Listed in this table are 14 films with (010) faces, together with their electron affinity, mean nearest-neighbour distance, ionisation energy and minimum direct gap. All values were calculated with PBEsol using VASP.

| crystal | crystal structure | film | electron affinity (eV) | mean nearest-neighbour distance (Å) | ionisation energy (eV) | minimum direct gap (eV) |
|---|---|---|---|---|---|---|
| KIO3(010) | P2_1/m | 6.4 Å | 2.64 | 1.9778 | 6.64 | 4.1 |
| Na2SO4(010) | Fddd | 12.2 Å | 1.98 | 1.7225 | 6.42 | 4.4 |
| ZnCdSeS(010) | Pmc2_1 | 14.1 Å | 4.28 | 2.4028 | 5.65 | 1.4 |
| Sc2S3(010) | C2/m | 10.9 Å | 4.21 | 2.4757 | 5.53 | 1.4 |
| Al3Ga2As2P3(010) | Cm | 5.9 Å | 5.14 | 2.3624 | 5.43 | 0.6 |
| CaCd2C3N6(010) | C2/m | 5.3 Å | 2.82 | 1.4795 | 5.27 | 2.6 |
| GaInN2(010) | – | 12 Å, In at the surface | 4.63 | 1.9786 | 5.16 | 0.5 |
| GaIn2As2P(010) | Cm | 6.2 Å | 4.67 | 2.4552 | 5.06 | 0.8 |
| Sb4Te3S3(010) | Cm | 8.2 Å | 4.10 | 2.5724 | 4.98 | 1.0 |
| GaIn2As3(010) | Cc | 12.6 Å | 4.23 | 2.5051 | 4.90 | 0.7 |
| Sc2InN3(010) | Immm | 6.8 Å | 3.00 | 2.2189 | 4.09 | 1.3 |
| ScAlN2(010) | Cm | 15.4 Å | 2.10 | 1.9198 | 3.97 | 1.9 |
| SrSnO2(010) | P2_1/m | 8.9 Å | 1.98 | 2.1375 | 3.94 | 2.1 |
| SrCaSn(010) | Pnma | 10.3 Å | 2.78 | 3.1738 | 3.03 | 0.3 |

Of the crystals in the table, SrCaSn(010) has the largest mean nearest-neighbour distance, at 3.1738 Å, and CaCd2C3N6(010) the smallest, at 1.4795 Å. Taken as a whole, the table shows a smaller minimum direct gap for crystals whose mean nearest-neighbour distance is larger. The tendency does not hold for Sc2S3(010) and GaInN2(010). With a mean nearest-neighbour distance of 2.4757 Å, Sc2S3(010) lies above GaInN2(010) at 1.9786 Å, yet the minimum direct gap of Sc2S3(010) is larger, with 1.4 eV against 0.5 eV. A similar mean nearest-neighbour distance, 1.9778 Å for KIO3(010) and 1.9786 Å for GaInN2(010), is accompanied here by a distinct difference in minimum direct gap, 4.1 eV as compared with 0.5 eV.